**Crystals that contain germanium: elastic constant C44 and elastic constant C11**

Below are the elastic constant C44 and elastic constant C11 of 9 crystals that contain germanium. They were calculated with MACE, using MACE-MPA-0.

| crystal | structure | C44 (GPa) | C11 (GPa) |
|---|---|---|---|
| SiGe5N8 | R-3m | 144.17 | 445.8 |
| GeSnSeS | P4/mmm | 13.25 | 90.3 |
| Si9Ge | R3m | 41.84 | 159.8 |
| Ge4SnPb3 | P-43m | 16.94 | 43.2 |
| SrGe2PbO6 | Fm-3m | 138.56 | 252.5 |
| Hf2GeO6 | P-3m1 | 180.80 | 362.9 |
| ZrHfGe2O8 | P422 | 59.59 | 315.7 |
| Ge9Pb | R3m | 25.65 | 109.3 |
| Fe2SiGe | P-6m2 | 82.33 | 289.9 |

As a tendency, the elastic constant C11 was higher for crystals with a higher elastic constant C44. One exception was SrGe2PbO6: its elastic constant C44 was higher than that of ZrHfGe2O8 (138.56 GPa against 59.59 GPa), yet its elastic constant C11 was lower (252.5 GPa against 315.7 GPa). The highest elastic constant C11 was found for SiGe5N8, at 445.8 GPa. The lowest elastic constant C11 belonged to Ge4SnPb3, at 43.2 GPa.